Calculated values of volume per atom and density of states near the Fermi level follow for 6 crystals of space group P4/mmm that contain oxygen. Method: PBE+rVV10L. Program: VASP.

| crystal | volume per atom (Å³) | DOS within 0.2 eV of the Fermi level (states/eV per atom) |
|---|---|---|
| Ba2TiTaO6 | 13.55 | 0.2 |
| HfWO4 | 10.36 | 0.7 |
| GaCuO2 | 10.29 | 0.5 |
| NaInO | 17.11 | 0.2 |
| Ba2ZrTaO6 | 14.39 | 0.2 |
| Ca2FeCuO4 | 12.05 | 0.4 |

Crystals with a larger volume per atom mostly have a lower density of states near the Fermi level. HfWO4 and GaCuO2 are an exception. The volume per atom of HfWO4, 10.36 Å³, exceeds that of GaCuO2, 10.29 Å³, yet the density of states near the Fermi level of HfWO4 is higher: 0.7 states/eV per atom against 0.5 states/eV per atom. These calculations say nothing about whether each crystal can be made. Some have only ever existed on paper.